# Point defects in crystals that contain tin: defect formation energy and maximum gap near the Fermi level

This table summarizes calculated values of defect formation energy and maximum gap near the Fermi level for 12 point defects in crystals that contain tin. Each value comes from PBEsol, as implemented in GPAW 26.7.0.

| crystal | crystal structure | defect | defect formation energy (eV) | max. gap near the Fermi level (eV) |
|---|---|---|---|---|
| SnPb4Te3S2 | R-3m | S-on-Te antisite (site 1 of 2), cell of 30 atoms | -0.242 | 0.2 |
| Si7Sn | Amm2 | Si-on-Sn antisite, cell of 32 atoms | -0.723 | 0.3 |
| SnSb2Te2S2 | – | S-on-Te antisite (next to 3 Sb), sheet, cell of 28 atoms | -0.227 | 0.3 |
| SnPb4TeS4 | Cm | Pb vacancy (site 1 of 4), cell of 29 atoms | 1.544 | 0.4 |
| Si2GeSn3N8 | Imm2 | N vacancy (next to 1 Ge, 1 Si and 2 Sn), cell of 27 atoms | 1.770 | 0.4 |
| SiGe2Sn3N8 | Pm | N vacancy (site 2 of 8), cell of 27 atoms | 1.083 | 0.6 |
| GeSn3O8 | Pmmm | Sn vacancy (site 2 of 3), cell of 23 atoms | 12.315 | 1.0 |
| SnO2 | P4_2/mnm | O interstitial, cell of 25 atoms | 4.879 | 1.0 |
| SiSnC2 | P3m1 | C vacancy (next to 3 Si and 1 Sn), cell of 31 atoms | 2.135 | 1.1 |
| Ge3SnO8 | Immm | Ge vacancy (site 2 of 2), cell of 35 atoms | 11.790 | 1.3 |
| SiSn3O8 | Immm | O vacancy (next to 1 Si and 2 Sn), cell of 35 atoms | 3.624 | 1.5 |
| SrSnO3 | Imma | Sn vacancy, cell of 29 atoms | 11.319 | 2.4 |

Of all entries, the Sn vacancy in SrSnO3 shows the largest maximum gap near the Fermi level and the S-on-Te antisite in SnPb4Te3S2 the smallest. Crystals with a larger maximum gap near the Fermi level tend to have a higher defect formation energy as well.

An example of an exception is provided by the O vacancy in SiSn3O8 and the Sn vacancy in GeSn3O8. The maximum gap near the Fermi level is larger for the O vacancy in SiSn3O8 (1.5 eV) than for the Sn vacancy in GeSn3O8 (1.0 eV), but the defect formation energy is lower for the O vacancy in SiSn3O8, at 3.624 eV against 12.315 eV. Averaged over the 5 crystals that contain oxygen, the maximum gap near the Fermi level is 1.4 eV, while the remaining crystals average 0.5 eV.

These energies describe neutral defects and are referred to the pure elements as the source and sink of atoms.